Calculated values of Fermi velocity and formation energy are given for 10 crystals that contain palladium. All calculations were carried out in Quantum ESPRESSO at the PBE level.

| crystal | structure | mean Fermi velocity (×10⁵ m/s) | formation energy (eV/atom) |
|---|---|---|---|
| AlPd | CsCl type | 10.444 | −0.86 |
| LiMgHgPd | F-43m | 9.386 | −0.45 |
| AgPd2Sn | F-43m | 8.846 | −0.26 |
| Li2InPd | F-43m | 8.754 | −0.49 |
| PdIrSi2 | Pmm2 | 5.367 | −0.51 |
| FePdPt | Imm2 | 4.202 | −0.17 |
| CoPdSi2 | P4mm | 3.681 | −0.40 |
| CoPdSiGe | P4mm | 3.550 | −0.26 |
| MnCo2Pd | P4mm | 3.176 | 0.01 |
| NiPd | P4/nmm | 2.599 | 0.01 |

In general, the formation energy is lower where the Fermi velocity is higher. A counterexample is LiMgHgPd, whose Fermi velocity (9.386 ×10⁵ m/s) is higher than that of PdIrSi2 (5.367 ×10⁵ m/s) but whose formation energy (−0.45 eV/atom) is higher than the value for PdIrSi2 (−0.51 eV/atom).